# Comparing point defects in crystals that contain oxygen by maximum atomic spin moment and gap between filled and empty levels

Below are 15 point defects in crystals that contain oxygen with their maximum atomic spin moment and gap between filled and empty levels, as calculated in the unnamed plane-wave code with PBE0. The crystal structures had been relaxed with PBE before these calculations.

```
crystal	crystal structure	defect	max. spin moment of an atom (μB)	gap between filled and empty levels (eV)
SiO2	P3_121	4.17% Al	0.210	1.23
ZnO	zinc blende	Zn vacancy, cell of 31 atoms	0.341	0.00
TiO2	Pnnm	Ti vacancy, +1.5% biaxial strain in the (100) plane, cell of 47 atoms	0.537	1.29
ZrTiPb2O6	Pmm2	Zr-on-Pb antisite, cell of 30 atoms	0.553	1.10
YScSi2O7	C2	Ga-doped, cell of 33 atoms	0.624	1.68
ZrHfTi2O8	Pmm2	N-doped, cell of 24 atoms	0.636	2.88
HfZnFe2O6	R3	N-doped, cell of 40 atoms	3.966	2.57
Ba2TiSnO6	Fm-3m	Fe-doped, cell of 40 atoms	3.691	0.00
CsInWMoO8	P3m1	Cs interstitial, cell of 37 atoms	0.154	1.49
La2Ti2O7	Cmc2_1	F interstitial, cell of 45 atoms	0.556	3.16
Li2MgMn3O8	R-3m	Mg-on-Mn antisite, cell of 56 atoms	2.686	1.38
ZrHfSi2O8	I-4m2	Si vacancy (site 1 of 2), cell of 35 atoms	0.868	0.54
Zr3HfO8	Pmm2	V-doped, cell of 24 atoms	0.770	3.64
BaTi2PbO6	Imm2	25% Fe	3.258	1.66
Ni3SO6	R3	N-doped, cell of 40 atoms	1.709	2.29
```

Sorting by gap between filled and empty levels does not bring the maximum atomic spin moment into any recognisable order. Ga-doped YScSi2O7 and BaTi2PbO6 with 25% Fe are a good example that a similar gap between filled and empty levels does not mean a similar maximum atomic spin moment: 1.68 eV and 1.66 eV, but 0.624 μB and 3.258 μB. Looking at the 4 crystals that contain hafnium, their gap between filled and empty levels averages 2.41 eV. The other crystals average 1.39 eV.